## Calculated density, formation energy and volume per atom for crystals of space group Fd-3m

In the following table, 20 crystals of space group Fd-3m are compared by their density, formation energy and volume per atom. These values come from calculations with LDA in Quantum ESPRESSO 7.5.

\begin{tabular}{lrrr}
\hline
crystal & density (g/cm³) & formation energy (eV/atom) & volume per atom (Å³) \\
\hline
TaW & 18.8 & -0.0857 & 16.117 \\
WMo & 15.2 & -0.0076 & 15.234 \\
VW & 13.9 & -0.0904 & 13.998 \\
NaAu3S2 & 9.8 & -0.2281 & 19.232 \\
AgIrO3 & 9.4 & -0.7485 & 12.238 \\
TaAgO3 & 8.2 & -2.1561 & 13.631 \\
AgRuO3 & 7.1 & -0.8599 & 12.083 \\
AgSbO3 & 7.0 & -1.1760 & 13.258 \\
RbW2O6 & 6.8 & -2.4452 & 14.906 \\
Ge3N4 & 6.7 & -0.3299 & 9.748 \\
NaAg3S2 & 6.3 & -0.3745 & 18.116 \\
NaTaO3 & 6.1 & -2.8513 & 13.732 \\
V2C & 6.0 & -0.4248 & 10.472 \\
Ti2C & 4.7 & -0.7212 & 12.691 \\
RbMo2O6 & 4.7 & -2.3174 & 14.660 \\
RbNb2O6 & 4.4 & -2.6401 & 15.561 \\
Si3N4 & 4.1 & -1.4174 & 8.134 \\
K3NaS2 & 2.0 & -0.9814 & 27.836 \\
SiO2 & 2.0 & -3.1266 & 16.779 \\
NaLi3S2 & 1.9 & -1.2707 & 15.882 \\
\hline
\end{tabular}

K3NaS2 has the largest volume per atom in the table (27.836 Å³), while the smallest volume per atom belongs to Si3N4 (8.134 Å³). In this table, there is no clear relation between the density and the volume per atom. The relation used here is that density is mean atomic mass over volume per atom. When these are expressed in u and Å³, the ratio times 1.6605 gives the density in g/cm³.